For 12 sheets that contain indium, the table gives the band gap and mean nearest-neighbour distance, all calculated in the unnamed plane-wave code at the r2SCAN+D3(BJ) level.

| crystal | form | band gap (eV) | mean nearest-neighbour distance (Å) |
|---|---|---|---|
| In2TeSe | 2 layers | 1.19 | 2.7404 |
| InSbTe2Se | 3 layers | 0.00 | 2.9217 |
| GaInTe2 | 3 layers | 0.91 | 2.6832 |
| GaInSe2 | single layer | 1.99 | 2.5108 |
| InTe | 2 layers | 1.35 | 2.8135 |
| Ga3InSe4 | 2 layers | 1.79 | 2.4731 |
| GaInS2 | 2 layers | 1.86 | 2.4289 |
| In4TeSeS2 | single layer | 1.83 | 2.5826 |
| In2Bi2Sb2Te9 | single layer | 0.51 | 2.9736 |
| GaInTeSe | 2 layers | 1.45 | 2.6329 |
| InSe | single layer | 2.04 | 2.6438 |
| InSbSe3 | 2 layers | 0.58 | 2.7584 |

At 2.9736 Å, the mean nearest-neighbour distance of In2Bi2Sb2Te9 is the largest mean nearest-neighbour distance here. The smallest mean nearest-neighbour distance is that of GaInS2, at 2.4289 Å. Crystals with a larger band gap tend to have a smaller mean nearest-neighbour distance. Compare InSe with Ga3InSe4. Although the band gap of InSe is larger (2.04 eV against 1.79 eV), its mean nearest-neighbour distance is larger, at 2.6438 Å against 2.4731 Å.